### Films with (110) faces: work function and density of states near the Fermi level

We collect here the work function and density of states near the Fermi level of 14 films with (110) faces. LDA calculations in GPAW provide every value. Before these calculations, the crystal structures had been relaxed with PBE.

| crystal | crystal structure | film | work function (eV) | DOS within 0.2 eV of the Fermi level (states/eV per atom) |
|---|---|---|---|---|
| Al2CoRu(110) | Heusler | 4.1 Å | 4.997 | 1.63 |
| ZrHfN2(110) | P4/mmm | 9.1 Å | 2.563 | 0.42 |
| TiFeCo2(110) | – | 8 Å, Ti at the surface | 4.569 | 0.86 |
| YZn2Cu3(110) | – | 7 Å, Zn at the surface | 4.462 | 0.61 |
| CuSnP2(110) | I-42d | 3.9 Å | 5.426 | 0.62 |
| Ta(110) | bcc | 11.7 Å | 4.949 | 1.38 |
| ScP(110) | rock salt | 11.3 Å | 4.448 | 0.24 |
| GaCo(110) | – | 12 Å, Ga at the surface | 5.124 | 0.60 |
| Ti4Ta5Ni6(110) | – | 11 Å, Ti at the surface | 4.679 | 1.25 |
| Nb(110) | bcc | 9.4 Å | 4.734 | 1.34 |
| Al3Rh(110) | P4/mmm | 8.1 Å | 4.718 | 0.57 |
| TiC(110) | rock salt | 9.2 Å | 4.107 | 0.39 |
| AlCo(110) | CsCl type | 14.1 Å | 5.115 | 0.53 |
| CdTe(110) | rock salt | 8.6 Å | 5.126 | 0.23 |

Knowing the work function of a crystal here tells little about its density of states near the Fermi level.